## Crystals of space group Pm-3m: calculated formation energy and Debye temperature

The table lists the formation energy and Debye temperature of 9 crystals of space group Pm-3m, calculated with PBE in VASP 6.6.1.

```
crystal   formation energy (eV/atom)  elastic Debye temperature (K)
Yb4S3O                       -2.3156                            298
Na4BrF3                      -2.2632                            339
Zr3HfN4                      -1.7559                            598
Li8Se3S                      -1.2897                            416
Ti3TlN                       -0.7579                            292
Nb4C3N                       -0.7279                            738
CaB6                         -0.4082                            901
SnPb3Te4                     -0.3786                            185
Ge4Te3S                      -0.0388                            301
```

The Debye temperature is highest for CaB6, with 901 K, and lowest for SnPb3Te4, with 185 K. The Debye temperature and the formation energy do not appear to be related in any clear way here. Although the Debye temperature is almost equal for Yb4S3O and Ge4Te3S (298 K against 301 K), the formation energy differs clearly, at -2.3156 eV/atom and -0.0388 eV/atom.